## Calculated values for crystals that contain germanium: mean nearest-neighbour distance and formation energy

Collected below are the mean nearest-neighbour distance and formation energy of 20 crystals that contain germanium, obtained from MACE-MPA-0 calculations carried out with MACE 0.3.16. Only the mean atomic mass is independent of the calculations. It is obtained from the formula of each crystal.

```
crystal            mean nearest-neighbour distance (Å)  mean atomic mass (u)  formation energy (eV/atom)
Ir7SiGe (P3m1)                                    2.45                 160.7                        0.04
Ta10SiGe5 (Fmm2)                                  2.62                 137.5                       -0.41
GePb3C2 (Imm2)                                    2.38                 119.7                        1.08
Au2GeP2 (Cmcm)                                    2.35                 105.7                       -0.02
SrInGe (Pnma)                                     3.00                  91.7                       -0.45
Ge3Sn (I-42d)                                     2.74                  84.1                        0.18
CeCu2Ge2 (I4/mmm)                                 2.60                  82.5                       -0.50
Co3PdGe4 (C2/m)                                   2.42                  71.7                       -0.23
LaAl2Ge2 (P-3m1)                                  2.69                  67.6                       -0.48
Zr2HfGeS8 (C222)                                  2.48                  57.5                       -1.04
Zr2HfGeO8 (R-3m)                                  2.14                  46.8                       -2.93
GeSn3O8 (P2)                                      1.98                  46.4                       -1.78
Y2Ge2O7 (Fd-3m)                                   2.00                  39.6                       -2.76
Ge2O3 (P2_1/c)                                    1.92                  38.7                       -1.49
Zr3Si2GeN8 (Pm)                                   1.86                  36.8                       -0.95
GeO2 (P1)                                         1.76                  34.9                       -1.76
Si6GeSnC4 (P1)                                    2.02                  34.0                        0.22
Mg2ZnGeO4 (Amm2)                                  2.00                  31.3                       -1.92
SiGe3O8 (P1)                                      1.71                  31.2                       -2.05
Ti3GeO8 (P2)                                      1.89                  28.7                       -2.81
```

The highest formation energy in the table, 1.08 eV/atom, belongs to GePb3C2, whereas Zr2HfGeO8 has the lowest, -2.93 eV/atom. Where the formation energy is higher, the mean atomic mass is usually higher too. Counter to this trend, the formation energy of Si6GeSnC4 (0.22 eV/atom) is higher than that of CeCu2Ge2 (-0.50 eV/atom), and yet the mean atomic mass of Si6GeSnC4 (34.0 u) is lower than that of CeCu2Ge2 (82.5 u). A further exception is provided by GeO2 and Zr2HfGeO8. Although GeO2 has the higher formation energy (-1.76 eV/atom against -2.93 eV/atom), its mean atomic mass is lower than that of Zr2HfGeO8 (34.9 u against 46.8 u). Taken together, the 8 crystals that contain oxygen reach a mean formation energy of -2.19 eV/atom. For the remaining crystals the mean is -0.21 eV/atom.

Calculations of this kind do not show whether all of these crystals can be made. Some of them exist only on paper.